For 7 crystals that contain tantalum, formation energy and minimum direct gap were calculated with PBEsol using GPAW 26.7.0 and are tabulated below.

```
crystal    structure  formation energy (eV/atom)  minimum direct gap (eV)
LiTaS3           R3c                       -1.01                    0.548
TaAlGe2O6     P4/mmm                       -2.01                    1.204
LiTaS3          Amm2                       -0.83                    1.186
MgZrTa2O8         P2                       -3.06                    3.813
Ta3NbO10        P4mm                       -2.67                    1.243
Ta3Al3N8          Pm                       -1.08                    2.402
KTaS3            R3c                       -1.04                    0.496
```

LiTaS3 (Amm2) has the highest formation energy (-0.83 eV/atom), MgZrTa2O8 the lowest formation energy (-3.06 eV/atom). As the minimum direct gap rises, the formation energy mostly falls.

LiTaS3 (Amm2) is an exception: its minimum direct gap is larger than that of KTaS3 (1.186 eV against 0.496 eV), yet its formation energy is higher (-0.83 eV/atom against -1.04 eV/atom). With minimum direct gap values of 1.204 eV and 1.186 eV, TaAlGe2O6 and LiTaS3 (Amm2) are close, yet their formation energy differs clearly: -2.01 eV/atom against -0.83 eV/atom. Mean formation energy: -2.58 eV/atom for the 3 crystals that contain oxygen, -0.99 eV/atom for the rest.